This table collects calculated volume per atom and density for 13 crystals of space group Pm, obtained with GFN1-xTB as implemented in tblite. From the formula alone follows the mean atomic mass, so this column is not a calculated result.

| crystal | volume per atom (Å³) | density (g/cm³) | mean atomic mass (u) |
|---|---|---|---|
| W3MoSe6S2 | 18.5 | 8.9 | 98.78 |
| W2Mo2TeSe7 | 19.4 | 8.9 | 103.33 |
| TaMo3Se3S5 | 18.1 | 6.6 | 72.17 |
| GeSn | 28.3 | 5.6 | 95.67 |
| Ga7SbAs8 | 24.7 | 5.1 | 75.57 |
| SiGe10Sn | 24.7 | 4.9 | 72.76 |
| AlGa3As3N | 20.2 | 4.9 | 59.37 |
| Ga8As7P | 23.9 | 4.8 | 69.58 |
| Al4Ga4SbAs7 | 23.4 | 4.6 | 64.56 |
| Al2Ga2As3N | 19.7 | 4.6 | 54.02 |
| B2AsP | 12.5 | 4.2 | 31.88 |
| Si5Ge5SnC | 21.2 | 4.1 | 52.86 |
| Si8Ge7C | 21.6 | 3.6 | 46.57 |

There is a tendency for the mean atomic mass to be higher where the density is higher. One case against the tendency: TaMo3Se3S5, with a higher density than Ga7SbAs8 (6.6 g/cm³ against 5.1 g/cm³), has a mean atomic mass of 72.17 u, which is lower than the 75.57 u of Ga7SbAs8. Why is Ga7SbAs8 less dense than TaMo3Se3S5 despite heavier atoms? Each atom of Ga7SbAs8 takes up 24.7 Å³, against 18.1 Å³ in TaMo3Se3S5, and that accounts for the difference. Split by whether they contain selenium, the crystals give mean values of density of 8.1 g/cm³ for the 3 that do and 4.6 g/cm³ for those that do not.